### Computed density of states near the Fermi level, maximum atomic spin moment and surface energy for films with (11-20) faces that contain platinum

For 6 films with (11-20) faces that contain platinum, the table gives the density of states near the Fermi level, maximum atomic spin moment and surface energy as calculated with PBEsol in GPAW 26.7.0.

```
crystal,crystal structure,film,DOS within 0.2 eV of the Fermi level (states/eV per atom),max. spin moment of an atom (μB),surface energy (J/m²)
CoCuPt(11-20),P3m1,5.3 Å,1.044,1.9,2.2
FePt(11-20),R-3m,9.4 Å,0.898,3.0,2.3
FeCoPt(11-20),P3m1,6.6 Å,1.084,2.9,2.3
CoNiPt(11-20),P3m1,5.2 Å,1.249,2.0,2.4
NiPt(11-20),R-3m,5.4 Å,1.800,0.9,2.4
CoPt(11-20),WC type,8.0 Å,1.333,2.0,2.5
```

Among these crystals, CoPt(11-20) has the highest surface energy, at 2.5 J/m², and CoCuPt(11-20) the lowest surface energy, at 2.2 J/m². A higher density of states near the Fermi level mostly goes with a higher surface energy. One exception is CoCuPt(11-20), whose density of states near the Fermi level (1.044 states/eV per atom) is higher than that of FePt(11-20) (0.898 states/eV per atom) while its surface energy (2.2 J/m²) is lower than that of FePt(11-20) (2.3 J/m²).